The table lists mean nearest-neighbour distance, density and formation energy for 13 crystals of space group P-3m1 that contain indium. All values were calculated with PBEsol in VASP.

| crystal | mean nearest-neighbour distance (Å) | density (g/cm³) | formation energy (eV/atom) |
|---|---|---|---|
| InAu3 | 2.821 | 15.84 | −0.006 |
| InAuPd2 | 2.741 | 13.04 | −0.202 |
| InAg3 | 2.866 | 10.01 | 0.033 |
| InCu3 | 2.558 | 8.82 | 0.236 |
| YIn2N3 | 2.357 | 7.60 | −0.547 |
| In2O3 | 2.160 | 7.46 | −1.528 |
| Al2InNi3 | 2.465 | 7.40 | −0.456 |
| LaScIn2O6 | 2.146 | 5.98 | −2.511 |
| ScInO3 | 2.125 | 5.93 | −2.525 |
| In2CuCl3 | 2.764 | 4.89 | −0.575 |
| Al2In | 2.883 | 4.75 | 0.101 |
| AlIn2F9 | 1.917 | 3.80 | −2.842 |
| Al2GaInS6 | 2.396 | 3.65 | −0.724 |

There is a tendency here. A higher formation energy mostly means a larger mean nearest-neighbour distance. The tendency does not hold for InCu3 and InAu3. The formation energy is 0.236 eV/atom for InCu3 and −0.006 eV/atom for InAu3. The mean nearest-neighbour distance is 2.558 Å for InCu3 and 2.821 Å for InAu3, so smaller for InCu3.